**Effective electron mass and lattice parameter a of crystals with the half-Heusler structure**

The effective electron mass and lattice parameter a given below for 8 crystals with the half-Heusler structure come from calculations with PBEsol in VASP 6.6.1.

| crystal | electron mass (mₑ) | a (Å) |
|---|---|---|
| TaAlPt | 0.137 | 6.01 |
| TaGaPt | 0.189 | 5.99 |
| TaInPt | 0.204 | 6.19 |
| TiCoP | 0.575 | 5.39 |
| TiAlAu | 0.590 | 6.04 |
| TaTlPt | 0.695 | 6.24 |
| NbCoPb | 1.325 | 5.98 |
| TiCoBi | 2.042 | 5.95 |

No consistent trend links the lattice parameter a to the effective electron mass in these data. Of all the crystals listed, TiCoBi has the largest effective electron mass (2.042 mₑ) and TaAlPt the smallest (0.137 mₑ).